**Mean nearest-neighbour distance and surface energy of films that contain chromium**

The table below gives mean nearest-neighbour distance and surface energy for 9 films that contain chromium, calculated with MACE-MPA-0 using MACE.

```
crystal	crystal structure	film	mean nearest-neighbour distance (Å)	surface energy (J/m²)
CrO2(001)	P4_2/mnm	4.4 Å	1.721	1.82
CrFeB8(110)	P2/m	7.4 Å	1.764	2.06
ScCrC2(11-20)	P6_3/mmc	8.1 Å	1.829	2.42
Cr3B4(100)	Immm	4.4 Å	1.904	3.50
Cr2GaC(10-10)	P6_3/mmc	7.4 Å	2.095	2.38
NaCrS2(11-20)	P-3m1	7.0 Å	2.417	0.67
Cr3Se4(001)	C2/m	11.4 Å	2.457	0.96
BaCr2As2(101)	I4/mmm	11.5 Å	2.605	0.89
MnCrTe2(11-20)	R3m	4.4 Å	2.706	0.27
```

As a rule, the mean nearest-neighbour distance is smaller where the surface energy is higher. This is a tendency, not a strict law. Compare Cr3B4(100) with CrO2(001). Although Cr3B4(100) has the higher surface energy (3.50 J/m², against 1.82 J/m²), its mean nearest-neighbour distance of 1.904 Å is larger than the 1.721 Å of CrO2(001). Of the crystals listed, Cr3B4(100) has the highest surface energy (3.50 J/m²) and MnCrTe2(11-20) the lowest (0.27 J/m²).